Mean nearest-neighbour distance, maximum atomic spin moment and density of crystals that contain manganese

Calculations with PBE in GPAW were carried out for 14 crystals that contain manganese. The table lists the resulting mean nearest-neighbour distance, maximum atomic spin moment and density. The mean atomic mass was not a result of the calculations. It followed from the chemical formula.

```
crystal     structure  mean nearest-neighbour distance (Å)  mean atomic mass (u)  max. spin moment of an atom (μB)  density (g/cm³)
TiMn2SnO6          R3                                2.009                  37.2                               4.3             5.29
Mn3FeGe4           R3                                2.408                  63.9                               2.0             7.97
CaMnBi2        P4/nmm                                3.060                 128.2                               3.6             7.77
NaMnF4         P2_1/c                                1.942                  25.7                               3.6             3.12
NaMnP          P4/nmm                                2.506                  36.3                               1.5             3.61
Mn3AgN          P-4m2                                2.126                  57.3                               3.1             7.63
Mn4Bi3As        P-6m2                                2.745                 115.2                               3.4             8.91
Mn2CuBiTe4         Cm                                2.710                 111.6                               4.1             5.63
MnCoS2           R-3m                                2.419                  44.5                               3.9             5.04
Ba2MnMoO6       Fm-3m                                2.163                  52.2                               4.1             6.26
Mn5CdSe6         C2/m                                2.673                  71.7                               4.1             5.85
Ba2MnSnO6       P-3m1                                2.140                  54.4                               2.7             5.72
V2Mn2O7          C2/m                                1.812                  29.4                               4.1             3.86
MnZnO2       I4_1/amd                                2.175                  38.1                               4.3             5.88
```

- As a rule, where the mean atomic mass was higher, the density was higher too.
- Against the tendency, Mn2CuBiTe4 shows a higher mean atomic mass than Ba2MnMoO6 (111.6 u vs. 52.2 u), while its density is lower (5.63 g/cm³ vs. 6.26 g/cm³).
- Although Mn2CuBiTe4 had heavier atoms than Ba2MnMoO6, it was less dense. The volume per atom explained this: 32.932 Å³ for Mn2CuBiTe4 and 13.838 Å³ for Ba2MnMoO6. As density is mean atomic mass over volume per atom, the volume difference was the reason.